Listed are 15 crystals of space group Fm-3m with their density and volume per atom, as calculated by PBE in VASP. It should be kept in mind that some of these crystals are known only from calculations. Whether all of them can be made is not shown here.

| crystal | density (g/cm³) | volume per atom (Å³) |
|---|---|---|
| Mg7Ta | 3.5 | 21.1 |
| Ga8PN7 | 6.6 | 10.8 |
| Sr2AlBiO6 | 6.5 | 13.0 |
| Li3Au | 5.8 | 15.6 |
| Ba2HfPbO6 | 8.1 | 15.5 |
| Ba2ZrRuO6 | 6.6 | 14.1 |
| NaPb2S6I | 5.0 | 25.4 |
| Rb2PtBr6 | 4.5 | 34.5 |
| Fe3Ge | 8.5 | 11.7 |
| Cs2CdFeSi6N6 | 2.5 | 28.3 |
| Sr2ZrFeO6 | 5.5 | 12.5 |
| Ca2TiPbO6 | 5.3 | 13.4 |
| K2MnAgF6 | 3.6 | 16.2 |
| Mo3Si | 8.8 | 14.9 |
| Na6MnCl8 | 2.2 | 24.2 |

On the whole, the volume per atom is smaller where the density is higher, although the tendency is not strict. The tendency does not hold for Ba2HfPbO6 compared with Sr2ZrFeO6. With density values of 8.1 g/cm³ and 5.5 g/cm³, their volumes per atom are 15.5 Å³ and 12.5 Å³, so the volume per atom of Ba2HfPbO6 is larger. For Ba2HfPbO6, a larger volume per atom is found than for Sr2ZrFeO6, yet a higher density. The atoms of Ba2HfPbO6 are heavier on average, 76 u against 42 u, which fully explains this because density is mean atomic mass over volume per atom. A mean volume per atom of 13.7 Å³ is obtained for the 5 crystals that contain oxygen, compared with 20.3 Å³ for the rest.